# Computed band gaps for crystals that contain oxygen

Calculated with rev-vdW-DF2 in Quantum ESPRESSO, the band gaps of 10 crystals that contain oxygen are summarized in the following table. Mean atomic masses were taken from the formulas and are not results of the calculations.

```
crystal	structure	mean atomic mass (u)	band gap (eV)
ZnSn2O3	Cmme	58.5	0.00
SiO2	CdI2 type	20.0	6.00
MgTiO3	R-3	24.0	3.62
ZnGe2Sn3O6	P4mm	55.2	1.31
Zn3CuGe2O6	P4mm	41.7	0.00
TaInPb2O6	Pmm2	80.6	2.56
ZnGe2SnO5	P3m1	45.5	0.00
IrSO	P3m1	80.1	0.00
ScNbPb2O6	Pmm2	64.8	2.40
ScGe2SbO5	P3m1	43.6	0.00
```

Averaged over the 4 crystals that contain germanium, the band gap is 0.33 eV. The remaining ones average 2.43 eV. Within this set, the mean atomic mass shows no evident dependence on the band gap.